Computed band gap and maximum atomic spin moment for sheets that contain chromium

The table lists the band gap and maximum atomic spin moment of 6 sheets that contain chromium, calculated with PBE in PySCF 2.15.1. Structural relaxation had been carried out separately, with PBEsol.

| crystal | band gap (eV) | max. spin moment of an atom (μB) |
|---|---|---|
| CrCl3 | 2.0 | 3.10 |
| Cr2BrCl5 | 1.9 | 3.11 |
| Cr2Br3Cl3 | 1.8 | 3.14 |
| CrBr2Cl | 1.8 | 3.15 |
| CrBr3 | 1.7 | 3.18 |
| CrTe2 | 0.0 | 3.07 |

No clear relation between maximum atomic spin moment and band gap emerges from the table. The band gap ranges from 0.0 eV for CrTe2 to 2.0 eV for CrCl3.